Calculated density, minimum optical phonon frequency, mean nearest-neighbour distance and static permittivity of crystals of two elements

The table lists the density, minimum optical phonon frequency, mean nearest-neighbour distance and static permittivity of 9 crystals of two elements, all calculated with PBE+D3(BJ) in VASP 6.6.1.

\begin{tabular}{lrrrrr}
\hline
crystal & structure & density (g/cm³) & min. optical phonon at Γ (cm⁻¹) & mean nearest-neighbour distance (Å) & static relative permittivity \\
\hline
HC & P-3m1 & 1.7 & 1124.29 & 1.109 & 3.5 \\
SiO2 & I4/mcm & 2.6 & 189.30 & 1.673 & 3.9 \\
CdCl2 & CdI2 type & 4.1 & 130.39 & 2.655 & 7.1 \\
CdCl2 & fluorite & 4.4 & 94.09 & 2.820 & 19.2 \\
BaI2 & CdI2 type & 4.3 & 69.19 & 3.440 & 6.1 \\
CdCl2 & P-4m2 & 3.6 & 48.19 & 2.496 & 8.4 \\
YI3 & P-31m & 4.7 & 42.66 & 3.018 & 7.6 \\
BaCl2 & P-62m & 3.9 & 39.02 & 3.151 & 11.8 \\
HgO & Pnma & 10.6 & 35.41 & 2.066 & 11.7 \\
\hline
\end{tabular}

In general, the static permittivity is lower where the minimum optical phonon frequency is higher, though not in every case. Compare CdCl2 (fluorite) with YI3: a higher minimum optical phonon frequency for CdCl2 (fluorite) (94.09 cm⁻¹ against 42.66 cm⁻¹) comes with a higher static permittivity (19.2 against 7.6). The 4 crystals that contain chlorine have a mean static permittivity of 11.6, the others one of 6.6. The highest static permittivity belongs to CdCl2 (fluorite) (19.2), the lowest static permittivity to HC (3.5).